This table collects calculated values of density and volume per atom for 12 crystals of space group P6/mmm. The calculations used PBEsol as implemented in the unnamed code. The mean atomic mass in the table comes from the chemical formula, not from the calculations.

| crystal | mean atomic mass (u) | density (g/cm³) | volume per atom (Å³) |
|---|---|---|---|
| TiBe12 | 12.0 | 2.3 | 8.6 |
| Cl | 35.5 | 2.2 | 26.6 |
| NbB2 | 38.2 | 7.0 | 9.1 |
| K | 39.1 | 0.9 | 71.5 |
| Co | 58.9 | 8.7 | 11.3 |
| CoBr | 69.4 | 5.4 | 21.2 |
| Rb3As | 82.8 | 2.5 | 56.1 |
| Ru | 101.1 | 12.3 | 13.6 |
| In | 114.8 | 7.2 | 26.3 |
| Os | 190.2 | 22.1 | 14.3 |
| TlPt | 199.7 | 14.4 | 23.0 |
| Hg | 200.6 | 13.8 | 24.2 |

The density is highest for Os (22.1 g/cm³). It is lowest for K (0.9 g/cm³). Crystals with a higher mean atomic mass tend to have a higher density as well.

The tendency does not hold for K and TiBe12. Although the mean atomic mass is higher for K, at 39.1 u compared with 12.0 u, its density of 0.9 g/cm³ is lower than the 2.3 g/cm³ of TiBe12. Density is mean atomic mass over volume per atom. The atoms of K are heavier than those of TiBe12. The volume per atom of K, at 71.5 Å³, exceeds that of TiBe12, at 8.6 Å³, by a greater factor. Hence K is the less dense of the two. A further exception appears when Rb3As is compared with NbB2. Here Rb3As shows the higher mean atomic mass (82.8 u against 38.2 u). Yet its density of 2.5 g/cm³ is lower than the 7.0 g/cm³ found for NbB2. Heavier atoms would by themselves make Rb3As denser than NbB2. The atoms of Rb3As, however, take up more space. The volume per atom is 56.1 Å³ for Rb3As and 9.1 Å³ for NbB2. This is why Rb3As is the less dense crystal.